The following table gives calculated values for the density of states near the Fermi level and mean nearest-neighbour distance of 8 crystals that contain antimony. All values come from r2SCAN calculations performed in VASP.

```
crystal      structure  DOS within 0.2 eV of the Fermi level (states/eV per atom)  mean nearest-neighbour distance (Å)
WSb2            I4/mcm                                                      0.623                               2.8820
In3Sb2P         I4/mmm                                                      0.551                               2.8304
BiSbSe3           Immm                                                      0.421                               2.8660
MgPtSb    half-Heusler                                                      0.390                               2.7226
AlSb              Cmcm                                                      0.380                               2.7441
Li2PdSb          F-43m                                                      0.307                               2.7439
AlGaSbN           P3m1                                                      0.232                               2.1189
GaIn3Sb4           R3m                                                      0.029                               2.7690
```

The mean nearest-neighbour distance is largest for WSb2, with 2.8820 Å, and smallest for AlGaSbN, with 2.1189 Å. A higher density of states near the Fermi level is usually accompanied by a larger mean nearest-neighbour distance in this table. Not every crystal fits. MgPtSb has a higher density of states near the Fermi level than GaIn3Sb4 (0.390 states/eV per atom against 0.029 states/eV per atom), but a smaller mean nearest-neighbour distance (2.7226 Å against 2.7690 Å).